Crystals of space group P1: mean nearest-neighbour distance and band gap

For 8 crystals of space group P1 I calculated the mean nearest-neighbour distance and band gap with PBE, using the unnamed code, and collected the results in the table below.

\begin{tabular}{lrr}
\hline
crystal & mean nearest-neighbour distance (Å) & band gap (eV) \\
\hline
ZnCd8Hg3Se10S2 & 2.6088 & 0.19 \\
Li4Ge2Se5S & 2.4063 & 1.64 \\
Hf3WO8 & 2.0698 & 0.00 \\
Ti3WO8 & 1.9740 & 0.00 \\
Zn3Cd8HgSe10S2 & 2.5555 & 0.55 \\
Si2Sn2Se7S & 2.3102 & 1.62 \\
Ta5NbC2N & 2.1754 & 0.00 \\
Zr3WO8 & 2.0677 & 0.00 \\
\hline
\end{tabular}

On the whole, band gap and mean nearest-neighbour distance rise together here. Where the band gap is larger, the mean nearest-neighbour distance is usually larger as well. Compare Li4Ge2Se5S with ZnCd8Hg3Se10S2. Although Li4Ge2Se5S has the larger band gap, 1.64 eV against 0.19 eV, its mean nearest-neighbour distance of 2.4063 Å is smaller than that of ZnCd8Hg3Se10S2, 2.6088 Å. Among the 4 crystals that contain sulfur, the mean band gap is 1.00 eV. The remaining crystals give 0.00 eV.